Change in volume per atom and density of states near the Fermi level: values for antimony-doped crystals

For each of 8 antimony-doped crystals, the table records the change in volume per atom and density of states near the Fermi level as calculated with PBE+D3(BJ) in VASP 6.6.1.

| crystal | crystal structure | defect | change in volume (%) | DOS within 0.4 eV of the Fermi level (states/eV per atom) |
|---|---|---|---|---|
| NbTeSe | P-3m1 | Sb-doped, cell of 24 atoms | 0.76 | 0.7 |
| NbWTe2Se2 | P-6m2 | Sb-doped, cell of 24 atoms | 3.04 | 0.6 |
| ZrTeSe | P-6m2 | Sb-doped, cell of 24 atoms | 2.44 | 0.5 |
| ZrHfTe3Se | P3m1 | Sb-doped, cell of 36 atoms | -0.57 | 0.3 |
| ReMoTe2S2 | P3m1 | Sb-doped, cell of 24 atoms | -0.15 | 0.3 |
| Sn2TeSe2S | P3m1 | Sb-doped, −1% biaxial strain in the (0001) plane, cell of 24 atoms | -0.14 | 0.3 |
| Hf3TeSe3S2 | P3m1 | Sb-doped, cell of 36 atoms | 0.47 | 0.2 |
| ZrHf2TeSe5 | P3m1 | Sb-doped, cell of 36 atoms | -0.73 | 0.2 |

A larger change in volume per atom generally goes with a higher density of states near the Fermi level in this table, with some exceptions. The tendency does not hold for Sb-doped Hf3TeSe3S2 and Sb-doped ZrHfTe3Se. With a change in volume per atom of 0.47 %, Sb-doped Hf3TeSe3S2 exceeds Sb-doped ZrHfTe3Se (-0.57 %), while its density of states near the Fermi level of 0.2 states/eV per atom is lower than the 0.3 states/eV per atom of Sb-doped ZrHfTe3Se. The 3 crystals that contain hafnium have a mean density of states near the Fermi level of 0.2 states/eV per atom, against 0.5 states/eV per atom for the others.